## Computed basal-plane phonon-limited electron mobility at 300 K and band gap of selected crystals that contain cadmium

VASP 6.6.1 calculations at the r2SCAN level gave the basal-plane phonon-limited electron mobility at 300 K and band gap of 10 crystals that contain cadmium shown in the table. Mobilities combine HSE06 bands (VASP) with GGA electron–phonon couplings (Quantum ESPRESSO).

| crystal | basal-plane phonon-limited electron mobility at 300 K (cm²/(V s)) | band gap (eV) |
|---|---|---|
| Zn3CdO4 (R-3m) | 427.57 | 0.870 |
| MgCdSnS3 (P3m1) | 118.86 | 0.906 |
| Cd2TeSe (P-4m2) | 956.97 | 0.915 |
| CdSe (wurtzite) | 698.25 | 1.088 |
| InCdPS (R3m) | 1217.08 | 1.146 |
| AlCdAsSe (R3m) | 1197.70 | 1.606 |
| CdS (wurtzite) | 390.02 | 1.619 |
| MgCdTe2 (P-4m2) | 558.40 | 1.992 |
| MgCdSe2 (P-4m2) | 384.69 | 2.041 |
| MgCdS2 (P-4m2) | 250.57 | 2.630 |

A clear trend of the basal-plane phonon-limited electron mobility at 300 K with the band gap is not found for these crystals. The basal-plane phonon-limited electron mobility at 300 K increases steadily along MgCdS2 250.57 cm²/(V s), MgCdSe2 384.69 cm²/(V s), MgCdTe2 558.40 cm²/(V s), in which a single element is replaced by the heavier members of its group.